### Calculated minimum optical phonon frequency, density and minimum direct gap for crystals of space group P-42m

The minimum optical phonon frequency, density and minimum direct gap shown for the following 9 crystals of space group P-42m were obtained by calculation, with PBE as the method and VASP 6.6.1 as the code. Unlike the other columns, the mean atomic mass is taken from the formula, not calculated.

```
crystal     min. optical phonon at Γ (cm⁻¹)  density (g/cm³)  mean atomic mass (u)  minimum direct gap (eV)
Si14GeSn                                 84             2.83                 36.53                    0.331
MgZn2SnO4                               104             5.00                 42.22                    0.983
Al2GaInP4                                80             3.40                 45.30                    1.561
Hf2TiSnO8                                39             8.20                 54.30                    3.218
Zr3HfS8                                  23             4.75                 59.05                    0.948
Li2MgI4                                  42             3.42                 77.97                    3.648
CaLi2I4                                  33             3.20                 80.22                    4.116
Al2GaInSb4                               45             4.76                 90.69                    0.268
BaLi2I4                                  24             3.31                 94.12                    3.822
```

Of all entries, Zr3HfS8 shows the lowest minimum optical phonon frequency, 23 cm⁻¹, while MgZn2SnO4 shows the highest, 104 cm⁻¹. In most cases, a crystal whose minimum optical phonon frequency is higher has a lower mean atomic mass. One exception is Al2GaInSb4. Its minimum optical phonon frequency of 45 cm⁻¹ is higher than the 23 cm⁻¹ of Zr3HfS8, but its mean atomic mass, 90.69 u, is higher than that of Zr3HfS8, 59.05 u.